Results for crystals of three elements: formation energy, effective hole mass, effective electron mass and maximum zone-centre phonon frequency without LO shift

Listed below are 7 crystals of three elements with their formation energy, effective hole mass, effective electron mass and maximum zone-centre phonon frequency without LO shift. All values were calculated with PBE+D4 in VASP 6.6.1.

| crystal | formation energy (eV/atom) | hole mass (mₑ) | electron mass (mₑ) | max. phonon at Γ, no LO shift (cm⁻¹) |
|---|---|---|---|---|
| GaInSe3 (R3m) | −0.5105 | 0.688 | 0.1 | 286.2 |
| In2SeS (P-6m2) | −0.5309 | 0.163 | 0.1 | 273.4 |
| Al5AuS8 (F-43m) | −1.0506 | 0.894 | 0.2 | 481.8 |
| KAgI2 (P-3m1) | −0.9958 | 0.811 | 0.2 | 137.4 |
| CsLi2Sb (Heusler) | −0.2981 | 0.209 | 0.4 | 191.0 |
| RbLi2Sb (Heusler) | −0.3759 | 0.222 | 0.4 | 223.5 |
| Li2MgO2 (P-3m1) | −2.2642 | 1.248 | 0.5 | 608.5 |

The highest formation energy in the table is found for CsLi2Sb (−0.2981 eV/atom), and the lowest for Li2MgO2 (−2.2642 eV/atom). The effective hole mass and the formation energy broadly run in opposite directions: the crystals with a larger effective hole mass mostly have a lower formation energy. This does not hold for RbLi2Sb and In2SeS. The effective hole mass of RbLi2Sb is larger (0.222 mₑ against 0.163 mₑ), but its formation energy is higher, at −0.3759 eV/atom against −0.5309 eV/atom.